## Calculated band gaps of crystals that contain cadmium

Table 1 gives calculated values of band gaps for 12 crystals that contain cadmium. The calculations used PBEsol and were run in FLEUR. Unlike the other columns, the mean atomic mass comes from the formula alone.

| crystal | structure | mean atomic mass (u) | band gap (eV) |
|---|---|---|---|
| Cd2SeS | P-4m2 | 83.96 | 0.68 |
| CdHg2 | I4/mmm | 171.20 | 0.00 |
| Cd2Pt | antifluorite | 139.97 | 0.00 |
| EuCdHgPd | F-43m | 142.84 | 0.00 |
| ZnCd2Te3 | Imm2 | 112.17 | 0.76 |
| MgCdS2 | P-4m2 | 50.21 | 2.02 |
| In2CdS4 | spinel | 67.18 | 1.17 |
| MgCd3Se2S2 | Cm | 72.95 | 0.96 |
| TbCdAs | P-6m2 | 115.42 | 0.00 |
| ErYInCd | F-43m | 120.85 | 0.00 |
| Mg4ZnCdO6 | P2/m | 30.92 | 2.42 |
| MgCdO2 | P4/mmm | 42.18 | 0.33 |

Crystals that contain magnesium number 4 in this table. Their mean band gap is 1.43 eV, compared with 0.33 eV for the others. The data show a tendency for the band gap and the mean atomic mass to move in opposite directions. A crystal with a larger band gap mostly has a lower mean atomic mass. A counterexample is found in MgCd3Se2S2 and MgCdO2. With 0.96 eV against 0.33 eV, MgCd3Se2S2 has the larger band gap. With 72.95 u against 42.18 u, its mean atomic mass is still higher than that of MgCdO2.